# Table: maximum shift of a host atom and density of states near the Fermi level for nitrogen interstitials

Here we have 9 nitrogen interstitials. For each one the table gives the maximum shift of a host atom and density of states near the Fermi level. These are calculated values, from PBEsol runs in VASP 6.6.1.

```
crystal  crystal structure                            defect  max. shift of a host atom (Å)  DOS within 0.4 eV of the Fermi level (states/eV per atom)
YB6                  Pm-3m  N interstitial, cell of 29 atoms                           0.46                                                       0.15
HfC              rock salt  N interstitial, cell of 55 atoms                           0.59                                                       0.18
ZrNbCN                P3m1  N interstitial, cell of 37 atoms                           0.22                                                       0.25
Al5Ag2                R-3m  N interstitial, cell of 29 atoms                           0.21                                                       0.34
W2MoN3               P-6m2  N interstitial, cell of 25 atoms                           0.48                                                       0.40
Ta6O                  C2/m  N interstitial, cell of 29 atoms                           0.24                                                       0.52
SrCd             CsCl type  N interstitial, cell of 33 atoms                           0.26                                                       0.71
Ru                     fcc  N interstitial, cell of 28 atoms                           0.10                                                       0.95
Co                     fcc  N interstitial, cell of 28 atoms                           0.09                                                       1.12
```

In this set, the N interstitial in HfC has the largest maximum shift of a host atom: 0.59 Å. The N interstitial in Co lies at the other end, with 0.09 Å. The maximum shift of a host atom and the density of states near the Fermi level tend to move in opposite directions in this table. A crystal with a larger maximum shift of a host atom will most often have a lower density of states near the Fermi level. A few may break the pattern. The trend does not hold for every pair. Compare the N interstitial in SrCd with the N interstitial in Al5Ag2. The maximum shift of a host atom of the N interstitial in SrCd is 0.26 Å, that of the N interstitial in Al5Ag2 is 0.21 Å. But the density of states near the Fermi level of the N interstitial in SrCd is higher, at 0.71 states/eV per atom against 0.34 states/eV per atom.